### A table of crystals that contain scandium with mean nearest-neighbour distance and formation energy

We ran PET-MAD-S 1.6 in UPET on 7 crystals that contain scandium. What came out is the mean nearest-neighbour distance and formation energy you see in the table.

```json
[
  {"crystal": "YSc3GaN5", "structure": "Cmcm", "mean nearest-neighbour distance (Å)": 2.18, "formation energy (eV/atom)": -1.68},
  {"crystal": "ScAl2BN4", "structure": "Pm", "mean nearest-neighbour distance (Å)": 1.76, "formation energy (eV/atom)": -1.37},
  {"crystal": "Sc2AlGaAs4", "structure": "P4/mmm", "mean nearest-neighbour distance (Å)": 2.69, "formation energy (eV/atom)": -0.79},
  {"crystal": "BaSr2Sc2S6", "structure": "I4mm", "mean nearest-neighbour distance (Å)": 2.61, "formation energy (eV/atom)": -2.32},
  {"crystal": "ScAlB2N4", "structure": "P3m1", "mean nearest-neighbour distance (Å)": 1.67, "formation energy (eV/atom)": -0.95},
  {"crystal": "YScN2", "structure": "R-3m", "mean nearest-neighbour distance (Å)": 2.33, "formation energy (eV/atom)": -2.06},
  {"crystal": "ScF3", "structure": "R-3c", "mean nearest-neighbour distance (Å)": 2.02, "formation energy (eV/atom)": -4.28}
]
```

For the formation energy, the two ends are Sc2AlGaAs4 at -0.79 eV/atom and ScF3 at -4.28 eV/atom. What about the mean nearest-neighbour distance and the formation energy? In this table I don't see a clear link between them. Average the formation energy over the 3 crystals that contain aluminium. You get -1.04 eV/atom. Over the rest, -2.58 eV/atom.